For 9 crystals of space group R3m, the table gives the degree of spin polarisation near the Fermi level, density of states near the Fermi level, mean nearest-neighbour distance and net spin moment per atom. The calculations used PBEsol as implemented in VASP.

| crystal | degree of spin polarisation (%) | DOS within 0.2 eV of the Fermi level (states/eV per atom) | mean nearest-neighbour distance (Å) | net moment per atom (μB) |
|---|---|---|---|---|
| CrPbTeS | 36.60 | 0.5 | 2.68 | 0.70 |
| CoCuPt2 | 50.15 | 0.9 | 2.55 | 0.55 |
| Fe2CoNi2 | 58.77 | 1.1 | 2.46 | 1.57 |
| CeGa3B3 | 79.51 | 1.1 | 1.97 | 0.16 |
| TiCrCo2Sb2 | 99.96 | 0.6 | 2.48 | 0.33 |
| KMnSe2 | 95.88 | 0.5 | 2.74 | 1.00 |
| ZnCoTe2 | 11.21 | 0.7 | 2.50 | 0.38 |
| AlCoAg | 40.11 | 0.7 | 2.50 | 0.31 |
| Co2NiCu2 | 54.46 | 0.8 | 2.44 | 0.71 |

The density of states near the Fermi level tends to fall as the mean nearest-neighbour distance rises. The tendency does not hold for CoCuPt2 and TiCrCo2Sb2. Although the mean nearest-neighbour distance of CoCuPt2 is larger (2.55 Å against 2.48 Å), its density of states near the Fermi level is higher (0.9 states/eV per atom against 0.6 states/eV per atom). Fe2CoNi2 and Co2NiCu2 are close in mean nearest-neighbour distance (2.46 Å, 2.44 Å) but not in density of states near the Fermi level (1.1 states/eV per atom, 0.8 states/eV per atom).